For 15 films that contain iron, the density of states near the Fermi level and net spin moment per atom were calculated with PBE using FLEUR MaX-R8.1. The results are collected in the following table. Prior to these calculations, all structures were relaxed with PBEsol.

\begin{tabular}{lrrrr}
\hline
crystal & crystal structure & film & DOS within 0.2 eV of the Fermi level (states/eV per atom) & net moment per atom (μB) \\
\hline
FeCo2Ru(010) & – & 8 Å, Ru at the surface & 1.265 & 1.75 \\
Fe2Co3Mo(010) & – & 12 Å, Mo at the surface & 1.192 & 1.46 \\
Fe2Co3W(010) & – & 12 Å, W at the surface & 1.168 & 1.42 \\
Fe2Ni(10-11) & CdI2 type & 9.9 Å & 1.151 & 1.98 \\
Fe3Ni3Ge2(111) & – & 8 Å, Ni at the surface & 1.073 & 0.92 \\
AlFe3(111) & Cu3Au type & 8.3 Å & 0.994 & 1.65 \\
AlFe(110) & CsCl type & 4.0 Å & 0.976 & 1.03 \\
AlFeNi2(110) & – & 8 Å, Fe at the surface & 0.871 & 0.91 \\
FeMo2(11-20) & CdI2 type & 10.9 Å & 0.839 & 0.80 \\
FeNi3(111) & – & 8 Å, Ni at the surface & 0.804 & 1.20 \\
FeNi(101) & P4/mmm & 12.1 Å & 0.789 & 1.64 \\
Fe2B(101) & I4/mcm & 8.0 Å & 0.784 & 1.30 \\
Fe4Co(100) & – & 11 Å, Fe at the surface & 0.704 & 2.40 \\
Hf2Fe3Co5(110) & – & 10 Å, Hf at the surface & 0.668 & 1.32 \\
MgFe2O3(001) & I4/mmm & 19.3 Å & 0.468 & 1.33 \\
\hline
\end{tabular}

Sorting the crystals by net spin moment per atom does not bring out any consistent trend in the density of states near the Fermi level.